## Calculated surface energy, mean nearest-neighbour distance and ionisation energy of films with (11-20) faces that contain nitrogen

We look at 7 films with (11-20) faces that contain nitrogen in this table. The columns hold the surface energy, mean nearest-neighbour distance and ionisation energy. Every value was calculated with Quantum ESPRESSO using LDA.

```
crystal          crystal structure   film  surface energy (J/m²)  mean nearest-neighbour distance (Å)  ionisation energy (eV)
InN(11-20)                wurtzite  3.5 Å                   1.40                               2.0265                    5.70
GaInAsN(11-20)                P3m1  5.3 Å                   0.29                               2.1285                    4.88
ScAlN2(11-20)                  R3m  4.8 Å                   1.88                               1.8809                    4.46
Sc2InN3(11-20)                P3m1  5.2 Å                   1.79                               2.0179                    4.34
ScGaN2(11-20)                 R-3m  6.2 Å                   2.35                               1.9708                    4.32
YSc2AlN4(11-20)                R3m  7.9 Å                   2.67                               2.0598                    3.48
YScAlN3(11-20)                P3m1  7.9 Å                   2.46                               2.0458                    3.43
```

For GaInAsN(11-20) the mean nearest-neighbour distance is 2.1285 Å. No crystal in the table goes above that. For ScAlN2(11-20) it is 1.8809 Å, and none goes below. Look at the surface energy and mean nearest-neighbour distance columns side by side. No clear trend appears in this set.